Here you will find calculated values of the density, volume per atom and lattice parameter b for 10 crystals of space group Cmme that contain silicon. The calculations were done with PBEsol in VASP. The column with the mean atomic mass is derived from the formula of each crystal rather than calculated.

| crystal | density (g/cm³) | mean atomic mass (u) | volume per atom (Å³) | b (Å) |
|---|---|---|---|---|
| ZrMoSi4 | 5.62 | 50 | 14.7 | 8.18 |
| NbMoSi4 | 6.00 | 50 | 13.9 | 8.00 |
| HfMoSi4 | 7.37 | 64 | 14.5 | 8.17 |
| WMoSi4 | 8.14 | 65 | 13.3 | 7.82 |
| HfCoNiSi2 | 8.94 | 70 | 13.1 | 9.61 |
| HfCoRuSi2 | 9.30 | 79 | 14.1 | 9.41 |
| HfCoPdSi2 | 9.39 | 80 | 14.1 | 9.88 |
| HfCoIrSi2 | 11.42 | 97 | 14.1 | 9.60 |
| TaCoIrSi2 | 11.90 | 98 | 13.6 | 9.71 |
| HfCoPtSi2 | 11.41 | 98 | 14.2 | 9.91 |

HfCoPtSi2 has the largest lattice parameter b in this set, 9.91 Å, while WMoSi4 has the smallest, 7.82 Å. Crystals with a larger lattice parameter b mostly have a higher mean atomic mass as well, though not in every case. Not every pair follows the trend. ZrMoSi4, whose lattice parameter b is larger than that of WMoSi4 (8.18 Å versus 7.82 Å), has a mean atomic mass of 50 u, which is lower than the 65 u found for WMoSi4. If the table is split into the 4 crystals that contain molybdenum and the rest, the mean lattice parameter b is 8.04 Å for the first group and 9.69 Å for the second. The series HfCoNiSi2 9.61 Å, HfCoPdSi2 9.88 Å, HfCoPtSi2 9.91 Å replaces one element by the next heavier member of its group each time. The lattice parameter b increases at each step. HfCoNiSi2 and HfCoIrSi2 are a useful pair to compare. Their lattice parameter b is nearly equal, 9.61 Å and 9.60 Å, while the mean atomic mass differs clearly, 70 u and 97 u.